For 13 films that contain aluminium, the density of states near the Fermi level and work function were computed at the PBEsol level with GPAW. The table gives the results. The crystal structures had been relaxed with PBE before these calculations.

| crystal | crystal structure | film | DOS within 0.2 eV of the Fermi level (states/eV per atom) | work function (eV) |
|---|---|---|---|---|
| AlCo2Si2(0001) | P-3m1 | 13.9 Å | 0.279 | 5.0 |
| Ba2AlSb(010) | – | 10 Å, Sb at the surface | 0.926 | 2.8 |
| AlNiCu(100) | Imm2 | 6.9 Å | 0.579 | 4.4 |
| Al3Ni(111) | Cu3Au type | 6.7 Å | 0.475 | 4.2 |
| Al2Cd(100) | I4/mmm | 7.6 Å | 0.383 | 4.1 |
| AlAu4(311) | – | 12 Å, Al at the surface | 0.343 | 4.7 |
| Al2Pt(110) | antifluorite | 8.4 Å | 0.398 | 4.5 |
| Al3Cu2(10-10) | P-3m1 | 7.2 Å | 0.398 | 4.4 |
| TiAlSi(001) | – | 7 Å, Al at the surface | 0.835 | 4.5 |
| ZrAlRh2(110) | – | 8 Å, Zr at the surface | 0.615 | 4.0 |
| Ti3AlSi2(100) | – | 10 Å, Al at the surface | 0.695 | 3.4 |
| HfAl2(10-10) | P6_3/mmc | 13.6 Å | 0.469 | 4.0 |
| LaAl3Cu(100) | I4mm | 6.5 Å | 0.643 | 3.8 |

The work function and the density of states near the Fermi level tend to move in opposite directions. Where the work function is larger, the density of states near the Fermi level is mostly lower. Compare TiAlSi(001) and HfAl2(10-10): the work function is 4.5 eV for TiAlSi(001) and 4.0 eV for HfAl2(10-10), while the density of states near the Fermi level is 0.835 states/eV per atom and 0.469 states/eV per atom. Against the tendency, the density of states near the Fermi level of TiAlSi(001) is higher. No crystal in the table exceeds the density of states near the Fermi level of Ba2AlSb(010), and none falls below that of AlCo2Si2(0001).